The table below lists the longitudinal speed of sound, Young's modulus and mean nearest-neighbour distance of 9 crystals that contain beryllium, all calculated with PET-MAD-S 1.6 in UPET.

| crystal | structure | longitudinal speed of sound (km/s) | Young's modulus (GPa) | mean nearest-neighbour distance (Å) |
|---|---|---|---|---|
| MgBe7C4 | P-43m | 11.891 | 322.57 | 1.917 |
| CaBeS4 | P2_1/c | 6.155 | 67.87 | 2.259 |
| Be2InCuS4 | I-42m | 5.979 | 104.27 | 2.203 |
| Zn2BeSeS2 | P3m1 | 5.506 | 98.38 | 2.240 |
| Na2Be2SbAs | P-6m2 | 4.728 | 69.70 | 2.596 |
| BeCdGe2As4 | I-4 | 4.688 | 93.41 | 2.373 |
| LiBeSb | P6_3/mmc | 4.410 | 63.70 | 2.616 |
| Be5HgTe6 | Cm | 4.064 | 78.21 | 2.476 |
| ZnBePb2As4 | Ama2 | 3.904 | 81.71 | 2.408 |

There is a general tendency for the Young's modulus to be lower where the mean nearest-neighbour distance is larger. The tendency breaks down for Be5HgTe6 and CaBeS4: Be5HgTe6 has the larger mean nearest-neighbour distance of the two (2.476 Å against 2.259 Å), yet its Young's modulus (78.21 GPa) is higher than that of CaBeS4 (67.87 GPa). The Young's modulus is highest for MgBe7C4 (322.57 GPa) and lowest for LiBeSb (63.70 GPa).